## Table of effective hole mass and minimum direct gap for crystals of four elements

The effective hole mass and minimum direct gap given here for 14 crystals of four elements are results of rSCAN calculations carried out with GPAW 26.7.0. The calculations were based on structures previously relaxed with r2SCAN. The mean atomic mass is not a calculated result but follows from the formula.

| crystal | hole mass (mₑ) | mean atomic mass (u) | minimum direct gap (eV) |
|---|---|---|---|
| AlGaIn2As4 (P-42m) | 0.12 | 78.25 | 0.711 |
| Lu2BeP2S (P-6m2) | 0.43 | 75.49 | 1.738 |
| NbCu3Se2S2 (Cmm2) | 0.67 | 63.20 | 2.059 |
| Ba2ScTaO6 (Pmm2) | 1.64 | 59.66 | 1.912 |
| AlGa3SbP3 (Pmm2) | 0.22 | 56.35 | 1.086 |
| BeIn2P2S (P-6m2) | 0.37 | 55.44 | 0.771 |
| Al6GaAs6P (Cm) | 0.26 | 50.87 | 2.011 |
| Al6GaAs6N (Cm) | 0.26 | 49.65 | 1.085 |
| Al2Ga6AsP7 (P3m1) | 0.35 | 47.75 | 1.727 |
| Al2BAsP2 (I-4m2) | 0.30 | 33.61 | 1.112 |
| Li2MoGeO6 (R-3) | 1.97 | 27.85 | 2.785 |
| TiSiGeO6 (P2) | 2.52 | 27.18 | 4.811 |
| BeAl2P2S (P-6m2) | 0.42 | 26.16 | 1.331 |
| AlB2PN2 (I-4m2) | 0.39 | 17.93 | 1.611 |

An effective hole mass of 2.52 mₑ is calculated for TiSiGeO6, the largest value in the table. The smallest, 0.12 mₑ, belongs to AlGaIn2As4. Where the minimum direct gap is larger, the effective hole mass is usually larger too. Al6GaAs6P does not follow this tendency. Compared with BeAl2P2S, it has the larger minimum direct gap (2.011 eV against 1.331 eV), but the smaller effective hole mass (0.26 mₑ against 0.42 mₑ). Crystals that contain oxygen, 3 in number, have a mean effective hole mass of 2.04 mₑ. For the others the mean is 0.34 mₑ.